Calculations with MACE-MPA-0, run in MACE 0.3.16, provide the lattice parameter a, maximum zone-centre phonon frequency without LO shift and minimum optical phonon frequency of the 8 crystals of space group P-42m that contain oxygen listed below.

| crystal | a (Å) | max. phonon at Γ, no LO shift (cm⁻¹) | min. optical phonon at Γ (cm⁻¹) |
|---|---|---|---|
| Hf2TiVO8 | 5.09 | 765 | -48 |
| Li8SO3 | 4.68 | 764 | -143 |
| LiInO | 4.82 | 741 | -219 |
| Zr3HfO8 | 5.14 | 684 | 32 |
| ZrHf2MoO8 | 5.10 | 684 | 32 |
| Hf2TiNbO8 | 5.11 | 676 | 90 |
| InCuO | 4.38 | 592 | -26 |
| NaInO | 4.99 | 435 | -96 |

At the upper end of the range of lattice parameters a stands Zr3HfO8 with 5.14 Å, and at the lower end InCuO with 4.38 Å. A larger lattice parameter a is usually accompanied by a higher minimum optical phonon frequency in this table.

Not every pair follows the trend. LiInO, whose lattice parameter a is larger than that of InCuO (4.82 Å versus 4.38 Å), has a minimum optical phonon frequency of -219 cm⁻¹, which is lower than the -26 cm⁻¹ found for InCuO. For Hf2TiVO8 the lattice parameter a is 5.09 Å and for Hf2TiNbO8 it is 5.11 Å, nearly the same value, but the minimum optical phonon frequency is -48 cm⁻¹ for the former and 90 cm⁻¹ for the latter. The 4 crystals that contain hafnium have a mean lattice parameter a of 5.11 Å, compared with 4.72 Å for the others. The negative entries among the phonon frequencies represent imaginary modes, and a structure that has them is not stable in the form for which they were computed.